Here we compare 8 magnesium-doped crystals. We calculate their substitution energy and change in volume per atom with r2SCAN+D3(BJ), using the unnamed plane-wave code.

| crystal | crystal structure | defect | substitution energy (eV) | change in volume (%) |
|---|---|---|---|---|
| Na2O | antifluorite | Mg-doped, cell of 48 atoms | −0.2 | 0.69 |
| ZnSnP2 | I-42d | Mg-doped, cell of 40 atoms | 0.8 | −0.46 |
| TiSe2 | CdI2 type | Mg-doped, cell of 27 atoms | 2.1 | 0.07 |
| MoSe2 | P6_3/mmc | Mg-doped, cell of 24 atoms | 3.0 | 1.77 |
| AlInO3 | P6_3/mmc | Mg-doped, cell of 30 atoms | 3.1 | 1.92 |
| WS2 | P6_3/mmc | Mg-doped, cell of 24 atoms | 3.3 | 1.89 |
| SiC | P6_3mc | Mg-doped, cell of 48 atoms | 4.3 | 1.43 |
| ZrO2 | P2_1/c | Mg-doped, cell of 24 atoms | 7.9 | −0.69 |

In this table, the change in volume per atom and the substitution energy show no clear relation. The change in volume per atom ranges from −0.69 % for Mg-doped ZrO2 to 1.92 % for Mg-doped AlInO3. All defects here carry no charge. We compute their energies for atoms exchanged with the pure elements.